### Lattice parameters a for a set of crystals of space group P4/mmm that contain phosphorus

This table holds calculated lattice parameters a for 6 crystals of space group P4/mmm that contain phosphorus. The calculations were done in the chgnet package at the CHGNet 0.3.0 level. Mind that the mean atomic mass is not calculated here. It is fixed by the chemical formula.

```
crystal	mean atomic mass (u)	a (Å)
ZnSnPF	58.52	4.0216
YCd4PO4	63.35	4.6187
BaPd2P2	82.42	4.2876
NiSnPF	56.84	3.9008
CoSnPF	56.90	3.8772
CuSnPF	58.06	3.9933
```

There is a tendency for the mean atomic mass to be higher when the lattice parameter a is larger. The tendency does not hold for YCd4PO4 and BaPd2P2. With 4.6187 Å against 4.2876 Å, YCd4PO4 has the larger lattice parameter a, but with 63.35 u against 82.42 u, its mean atomic mass is lower. No crystal in the table exceeds the lattice parameter a of YCd4PO4, which is 4.6187 Å, and none falls below that of CoSnPF, which is 3.8772 Å.